### Calculated mean nearest-neighbour distance and surface energy of films with (110) faces

For 15 films with (110) faces, we calculated the mean nearest-neighbour distance and surface energy with PET-MAD-S 1.6+D3(BJ) in UPET, and the results are collected in the table below.

| crystal | crystal structure | film | mean nearest-neighbour distance (Å) | surface energy (J/m²) |
|---|---|---|---|---|
| LaVO4(110) | I4_1/amd | 10.5 Å | 1.824 | 0.922 |
| Ga2AsP(110) | Pmc2_1 | 6.9 Å | 2.325 | 0.802 |
| InP(110) | zinc blende | 12.4 Å | 2.522 | 0.862 |
| NaBr(110) | rock salt | 4.2 Å | 2.799 | 0.373 |
| AlCuS2(110) | I-42d | 3.8 Å | 2.206 | 0.662 |
| SrCa2F6(110) | Immm | 6.5 Å | 2.350 | 0.553 |
| BeS(110) | zinc blende | 15.5 Å | 2.070 | 0.887 |
| GaCuS2(110) | I-42d | 3.8 Å | 2.209 | 0.607 |
| RbK2Cl3(110) | I4/mmm | 12.7 Å | 3.124 | 0.206 |
| GaP(110) | zinc blende | 11.5 Å | 2.329 | 1.048 |
| CdS(110) | zinc blende | 8.4 Å | 2.475 | 0.566 |
| LiI(110) | rock salt | 6.3 Å | 2.882 | 0.361 |
| TaP(110) | I4_1md | 8.2 Å | 2.460 | 2.746 |
| TiO2(110) | P4_2/mnm | 12.9 Å | 1.862 | 0.851 |
| ZrGeTe4(110) | Cmc2_1 | 3.9 Å | 2.694 | 0.510 |

TaP(110) shows the highest surface energy in the set, 2.746 J/m², and RbK2Cl3(110) the lowest, 0.206 J/m². Across the table, mean nearest-neighbour distance and surface energy broadly move in opposite directions. One departure from this trend involves TaP(110) and AlCuS2(110): although the mean nearest-neighbour distance of TaP(110) is larger (2.460 Å versus 2.206 Å), its surface energy, 2.746 J/m², is higher than that of AlCuS2(110), 0.662 J/m².